This table covers 17 crystals that contain oxygen. The columns give band gap, volume per atom and effective electron mass, calculated with PBE using VASP.

| crystal | band gap (eV) | volume per atom (Å³) | electron mass (mₑ) |
|---|---|---|---|
| Sr4Sb2O (I4/mmm) | 0.98 | 31.1 | 0.2 |
| LuYIn2O6 (I-42m) | 1.85 | 13.5 | 0.3 |
| MgCd2WO6 (I4/m) | 1.70 | 12.0 | 0.3 |
| Si2Sn2SO7 (Cm) | 0.80 | 13.4 | 0.3 |
| AlGa3Ag4O8 (P-3m1) | 0.75 | 12.2 | 0.3 |
| ZnGeO2 (Cmmm) | 0.64 | 15.5 | 0.4 |
| Li8Te3O (Pm-3m) | 1.53 | 18.7 | 0.4 |
| ZrSi4Sn3S2O14 (Pm) | 1.15 | 13.3 | 0.4 |
| Ba2SrHf3O9 (Cmmm) | 3.63 | 14.6 | 0.5 |
| Si2TeO3 (C2) | 2.75 | 20.0 | 0.5 |
| HfGeO4 (Pc) | 3.40 | 10.7 | 0.5 |
| Sr4ZrTi3O12 (Im-3m) | 2.05 | 12.8 | 0.6 |
| Sr2SiCO6 (R32) | 3.33 | 15.8 | 0.7 |
| LiAgCO3 (Pm) | 1.54 | 12.6 | 0.7 |
| TiGeSn2O8 (Cmm2) | 1.67 | 11.4 | 0.9 |
| HfTi2O6 (C222) | 3.68 | 21.6 | 1.3 |
| Hf3GeO8 (P-43m) | 4.32 | 10.8 | 1.5 |

For the volume per atom, HfGeO4 marks the low end of the table and Sr4Sb2O the high end. No clear pattern links the effective electron mass to the volume per atom in this set.